# Mean nearest-neighbour distance and work function of films with (001) faces

We calculated the mean nearest-neighbour distance and work function of 9 films with (001) faces at the PBE level with GPAW. The values are listed in the table below.

| crystal | crystal structure | film | mean nearest-neighbour distance (Å) | work function (eV) |
|---|---|---|---|---|
| Na(001) | Pm-3n | 7.5 Å | 3.396 | 2.569 |
| NiPd2RuGe2(001) | P-4m2 | 13.0 Å | 2.497 | 4.650 |
| In(001) | bcc | 7.6 Å | 3.252 | 3.873 |
| ZrN(001) | rock salt | 4.6 Å | 2.233 | 2.589 |
| Ti2MoSi6(001) | C222 | 19.6 Å | 2.560 | 3.729 |
| Au(001) | bcc | 8.3 Å | 2.835 | 4.888 |
| NbW(001) | P2_1/m | 10.6 Å | 2.689 | 3.670 |
| InAs(001) | rock salt | 8.6 Å | 2.831 | 4.691 |
| KLi2(001) | – | 8 Å, Li at the surface | 3.249 | 2.775 |

Au(001) shows the largest work function of all entries, 4.888 eV. At the other end of the range lies Na(001), with 2.569 eV. For the crystals considered here, knowing the mean nearest-neighbour distance gives little indication of the work function.